Films that contain manganese: surface energy and maximum atomic spin moment

For 10 films that contain manganese, surface energy and maximum atomic spin moment were calculated with PBEsol using Quantum ESPRESSO 7.5. The results are given below.

| crystal | crystal structure | film | surface energy (J/m²) | max. spin moment of an atom (μB) |
|---|---|---|---|---|
| MnNiTe2(10-10) | P-3m1 | 3.5 Å | 0.6 | 3.87 |
| MnPtAs(110) | half-Heusler | 10.5 Å | 1.3 | 3.79 |
| MnGa(001) | P2_13 | 7.1 Å | 1.5 | 3.16 |
| NbMnP2(10-10) | P-3m1 | 11.3 Å | 1.8 | 2.41 |
| MnNi(110) | CsCl type | 4.1 Å | 2.0 | 3.49 |
| Mn2AsP(010) | Pmc2_1 | 11.8 Å | 2.2 | 2.69 |
| MnFe2Ni9(0001) | P-3m1 | 18.2 Å | 2.4 | 3.07 |
| Mn2AlW(110) | Heusler | 4.1 Å | 2.8 | 1.75 |
| MnMo(010) | Cmmm | 6.4 Å | 3.0 | 2.03 |
| MnCoB2(100) | Pmn2_1 | 4.5 Å | 3.4 | 2.41 |

Of all entries, MnCoB2(100) has the highest surface energy, 3.4 J/m², and MnNiTe2(10-10) the lowest, 0.6 J/m². A larger maximum atomic spin moment is mostly accompanied by a lower surface energy. The tendency does not hold for MnFe2Ni9(0001) compared with NbMnP2(10-10). Although the maximum atomic spin moment of MnFe2Ni9(0001) is larger (3.07 μB against 2.41 μB), its surface energy, 2.4 J/m², is higher than the 1.8 J/m² of NbMnP2(10-10). Another exception occurs for MnCoB2(100) relative to Mn2AlW(110). Maximum atomic spin moment: 2.41 μB for MnCoB2(100), 1.75 μB for Mn2AlW(110), so the maximum atomic spin moment of MnCoB2(100) is larger. Surface energy: 3.4 J/m² for MnCoB2(100), 2.8 J/m² for Mn2AlW(110), so the surface energy of MnCoB2(100) is higher.